# Table of volume per atom and formation energy for crystals of four elements

Below are the volume per atom and formation energy of 10 crystals of four elements. All values were calculated with PBEsol using Quantum ESPRESSO.

| crystal | structure | volume per atom (Å³) | formation energy (eV/atom) |
|---|---|---|---|
| ZnCuSn2O6 | R3 | 11.3 | −1.3515 |
| Ca2NiMoO6 | Fm-3m | 11.4 | −2.2107 |
| ScAl2BiO6 | P-3m1 | 11.4 | −2.6399 |
| AlInCu2O4 | R-3m | 11.7 | −1.5542 |
| Zr7HfC5N3 | Cm | 12.3 | −1.3761 |
| Ba2HfTiO6 | P4/mmm | 13.5 | −3.3427 |
| ZrHfAl2Ni2 | Amm2 | 15.4 | −0.6559 |
| NiAgAsCl | R3m | 17.4 | −0.1250 |
| Al3InAsP3 | Pmm2 | 22.2 | −0.4410 |
| AlIn7Sb7As | Pm | 33.0 | −0.0840 |

- Volume per atom and formation energy tend to rise together here: a higher formation energy mostly comes with a larger volume per atom.
- Against the tendency, ZnCuSn2O6 has a higher formation energy than Ba2HfTiO6 (−1.3515 eV/atom against −3.3427 eV/atom) and still a volume per atom that is smaller, 11.3 Å³ against 13.5 Å³.
- With 33.0 Å³, AlIn7Sb7As has the largest volume per atom listed, while ZnCuSn2O6 has the smallest at 11.3 Å³.
- The 3 crystals that contain arsenic have a mean volume per atom of 24.2 Å³, the others one of 12.4 Å³.